**Films with (100) faces compared by mean nearest-neighbour distance and surface energy**

We calculated the mean nearest-neighbour distance and surface energy of 12 films with (100) faces with PET-OMat-S in UPET, and the table summarizes the results.

\begin{tabular}{lrrrr}
\hline
crystal & crystal structure & film & mean nearest-neighbour distance (Å) & surface energy (J/m²) \\
\hline
Ti7C2N5(100) & C2/m & 9.4 Å & 2.032 & 1.875 \\
IrO2(100) & rutile & 6.8 Å & 1.970 & 1.790 \\
Ni4SiGe(100) & Pmn2\_1 & 3.7 Å & 2.375 & 1.708 \\
MgGeN2(100) & Pna2\_1 & 11.0 Å & 1.881 & 1.595 \\
Ni3Sn(100) & Pmmn & 6.3 Å & 2.560 & 1.390 \\
CoCuGe2(100) & Pmn2\_1 & 7.1 Å & 2.349 & 1.286 \\
Si2GeC(100) & Pmn2\_1 & 8.6 Å & 2.005 & 1.030 \\
SrSi(100) & Cmcm & 4.8 Å & 2.760 & 0.607 \\
HfVO4(100) & Cmmm & 6.5 Å & 1.905 & 0.555 \\
InAu3(100) & Pmmn & 7.1 Å & 2.933 & 0.541 \\
AlFeF5(100) & Immm & 3.6 Å & 1.806 & 0.460 \\
In3Sb2As(100) & I-4m2 & 9.2 Å & 2.769 & 0.365 \\
\hline
\end{tabular}

In this table there is no clear relation between the mean nearest-neighbour distance and the surface energy. Looking at the surface energy column, the largest value is 1.875 J/m² for Ti7C2N5(100) and the smallest is 0.365 J/m² for In3Sb2As(100). Compare IrO2(100) and Si2GeC(100). Their mean nearest-neighbour distances are almost equal, 1.970 Å and 2.005 Å, while the surface energy is 1.790 J/m² for IrO2(100) and 1.030 J/m² for Si2GeC(100).